We calculated the minimum direct gaps for 9 crystals of space group R3m that contain germanium, using G0W0@PBE in VASP 6.6.1, and collected the results in the table that follows. The geometries used here come from an earlier relaxation with PBEsol. Keep in mind that the mean atomic mass is fixed by the formula and isn't calculated.

| crystal | mean atomic mass (u) | minimum direct gap (eV) |
|---|---|---|
| SiGe | 50 | 0.9 |
| ZrHfGe2O6 | 51 | 4.9 |
| Ge2TeS | 76 | 0.3 |
| ZrGe2SnO6 | 45 | 4.5 |
| CsGeBr3 | 89 | 1.0 |
| SiGe3 | 61 | 1.0 |
| MgGeSeS | 52 | 1.6 |
| GeSiC2 | 31 | 3.6 |
| GePbSeS | 98 | 0.2 |

If you sort by minimum direct gap, the mean atomic masses tend to drop as you go, so a larger minimum direct gap mostly goes with a lower mean atomic mass. The tendency does not hold for every pair. ZrHfGe2O6 has the larger minimum direct gap (4.9 eV against 3.6 eV for GeSiC2), yet its mean atomic mass of 51 u is higher than that of GeSiC2, at 31 u. Of all the crystals here, the minimum direct gap is largest for ZrHfGe2O6 (4.9 eV) and smallest for GePbSeS (0.2 eV).